This table gives calculated values of volume per atom and density for 11 crystals that contain gallium. The calculations were done with PET-OMAD-S in UPET 0.3.1. The mean atomic mass in the table is not a result of the calculations. It follows directly from the chemical formula.

```
crystal,structure,mean atomic mass (u),volume per atom (Å³),density (g/cm³)
AlGaInN3,C2/m,42.26,10.09,7.0
Sc3Ga2InN6,C2,39.43,10.86,6.0
Sc5GaP6,P4/mmm,40.03,18.00,3.7
AlGa3P4,Amm2,45.01,20.20,3.7
Ga4AsP3,P3m1,55.84,20.73,4.5
Al2Ga3As3P2,Cm,54.98,21.75,4.2
Ga3In2P5,Imm2,59.37,22.10,4.5
Ga6SbAs4P,P3m1,72.56,23.15,5.2
Al4Ga4Sb6PN,I-42m,72.65,24.79,4.9
GaIn2Sb2P,P3m1,95.64,29.37,5.4
GaInSb2,F-43m,107.02,31.58,5.6
```

- In most cases, a crystal whose volume per atom is larger also has a higher mean atomic mass.
- Compared with AlGaInN3, Sc3Ga2InN6 has the larger volume per atom (10.86 Å³ against 10.09 Å³), yet its mean atomic mass of 39.43 u is lower than the 42.26 u of AlGaInN3.
- Of the crystals in the table, GaInSb2 has the largest volume per atom, at 31.58 Å³, and AlGaInN3 has the smallest, at 10.09 Å³.